The table covers 18 crystals that contain indium. Its columns give the band gaps, computed with LDA in CP2K. The geometries come from an earlier relaxation with r2SCAN. The mean atomic mass is not a calculated result. It follows directly from the formula.

<table>
<tr><th>crystal</th><th>structure</th><th>mean atomic mass (u)</th><th>band gap (eV)</th></tr>
<tr><td>ZnAlInO4</td><td>Imma</td><td>38.7</td><td>2.10</td></tr>
<tr><td>InAlN2</td><td>Cm</td><td>42.5</td><td>1.25</td></tr>
<tr><td>YSc4In3N8</td><td>Pm</td><td>45.3</td><td>0.85</td></tr>
<tr><td>ScInN2</td><td>Cm</td><td>46.9</td><td>0.83</td></tr>
<tr><td>YSc2In2N5</td><td>C2/m</td><td>47.8</td><td>1.28</td></tr>
<tr><td>In2CuSnO6</td><td>P-6m2</td><td>50.8</td><td>0.00</td></tr>
<tr><td>GaInN2</td><td>Pmc2_1</td><td>53.1</td><td>0.50</td></tr>
<tr><td>AlGa2In2P5</td><td>I-4m2</td><td>55.1</td><td>1.11</td></tr>
<tr><td>In2CdSnO6</td><td>P-6m2</td><td>55.7</td><td>0.00</td></tr>
<tr><td>InCu3O2</td><td>Cmme</td><td>56.2</td><td>0.00</td></tr>
<tr><td>AlIn5N6</td><td>R3</td><td>57.1</td><td>0.28</td></tr>
<tr><td>AlIn7N8</td><td>Cm</td><td>58.9</td><td>0.15</td></tr>
<tr><td>GaInAsP</td><td>R3m</td><td>72.6</td><td>0.00</td></tr>
<tr><td>AlGa2InAs4</td><td>Cm</td><td>72.6</td><td>0.20</td></tr>
<tr><td>AlGaIn2BSb5</td><td>C2</td><td>94.6</td><td>0.00</td></tr>
<tr><td>InAs</td><td>Pa-3</td><td>94.9</td><td>0.00</td></tr>
<tr><td>InAs</td><td>rock salt</td><td>94.9</td><td>0.00</td></tr>
<tr><td>In6Sb3As2P</td><td>Cm</td><td>102.9</td><td>0.00</td></tr>
</table>

The mean band gap is 0.99 eV for the 3 crystals that contain scandium, and 0.37 eV for the rest. Compare the band gap with the mean atomic mass. In most cases the crystal whose band gap is larger has the lower mean atomic mass. Compare AlGa2InAs4 and In2CuSnO6. AlGa2InAs4 has the larger band gap, 0.20 eV against 0.00 eV. But its mean atomic mass, 72.6 u, is higher than the 50.8 u of In2CuSnO6. AlIn7N8 and In2CdSnO6 also break the pattern. AlIn7N8 has the larger band gap, at 0.15 eV against 0.00 eV. Yet its mean atomic mass is higher: 58.9 u against 55.7 u.